This table covers 6 crystals of space group R-3m that contain chlorine. For each crystal it gives minimum direct gap, lattice parameter c and volume per atom. The values come from LAK calculations run in VASP 6.6.1.

| crystal | minimum direct gap (eV) | c (Å) | volume per atom (Å³) |
|---|---|---|---|
| Ba2NCl | 1.284 | 22.911 | 28.4 |
| Sr2NCl | 2.225 | 21.163 | 23.4 |
| Ca2NCl | 2.846 | 19.770 | 19.2 |
| NaAgCl2 | 3.458 | 19.215 | 22.3 |
| Cs2Cd2Br3Cl3 | 1.969 | 18.865 | 32.4 |
| NaLiCl2 | 6.738 | 18.648 | 19.1 |

The largest minimum direct gap in the table is that of NaLiCl2, 6.738 eV. The smallest is that of Ba2NCl, 1.284 eV. Sorting by minimum direct gap gives a rough picture of the volume per atom. Crystals with a larger minimum direct gap mostly have a smaller volume per atom. Compare NaAgCl2 with Ca2NCl. The minimum direct gap is 3.458 eV for NaAgCl2 and 2.846 eV for Ca2NCl, so it is larger for NaAgCl2. The volume per atom is 22.3 Å³ for NaAgCl2 and 19.2 Å³ for Ca2NCl, which is larger for NaAgCl2. The mean minimum direct gap is 2.118 eV for the 3 crystals that contain nitrogen and 4.055 eV for all others.